Band gap and formation energy of crystals that contain oxygen

The table holds calculated band gap and formation energy of 11 crystals that contain oxygen. Method: LDA. Program: SIESTA.

```
crystal            band gap (eV)  formation energy (eV/atom)
HfSO (P2_13)               2.605                     -2.9445
Ca4SbPO (I4mm)             1.005                     -1.9052
Sr2NbInO6 (Fm-3m)          3.689                     -3.0192
SrCaO2 (P-6m2)             2.914                     -3.2664
Na2TaNbO6 (R3)             2.582                     -3.0654
InCuO2 (R3m)               0.000                     -1.1143
KInO2 (R-3m)               0.560                     -1.6196
In2Ge2O5 (P-3m1)           0.212                     -1.4681
ZrSnPb2O6 (P4mm)           2.278                     -2.2847
Ru3O8 (Cmmm)               0.000                     -1.2091
HfTiSO (P3m1)              0.000                     -2.2307
```

Where the band gap is larger, the formation energy is mostly lower. KInO2 and HfTiSO break the trend. The band gap is larger for KInO2 (0.560 eV) than for HfTiSO (0.000 eV). The formation energy is higher for KInO2 (-1.6196 eV/atom) than for HfTiSO (-2.2307 eV/atom). InCuO2 has the highest formation energy in the table, -1.1143 eV/atom. The lowest formation energy belongs to SrCaO2, with -3.2664 eV/atom.